Below are 11 crystals that contain germanium, each with its shear modulus, volume per atom and effective electron mass as calculated with r2SCAN in the unnamed plane-wave code.

```
crystal       structure  shear modulus (GPa)  volume per atom (Å³)  electron mass (mₑ)
Si9GeSn2           Fmm2                43.18                23.718                 0.2
Si4Ge5Sn          I-4m2                56.22                22.646                 0.3
Ge2N2O           Cmc2_1                65.77                13.801                 0.3
Ge3N4            P6_3/m                88.03                12.328                 0.3
Sc7Ga5Ge6O30         P1                65.73                12.004                 0.4
SiGe5N8             I-4               119.32                10.963                 0.3
GeSnO4             Cmmm               117.95                10.668                 0.2
ZnGe2O5            Cmcm                71.86                10.666                 0.3
MgZnGe4O10         Amm2                76.37                10.620                 0.3
Ti2GeSnO8          Pmmm               117.61                10.581                 0.6
Si2GeSnO8          P2/m               159.36                 9.173                 0.3
```

The shear modulus ranges from 43.18 GPa for Si9GeSn2 up to 159.36 GPa for Si2GeSnO8. Crystals with a higher shear modulus mostly have a smaller volume per atom. Compare SiGe5N8 and MgZnGe4O10. The shear modulus of SiGe5N8 is higher, 119.32 GPa against 76.37 GPa, but its volume per atom is larger: 10.963 Å³ against 10.620 Å³.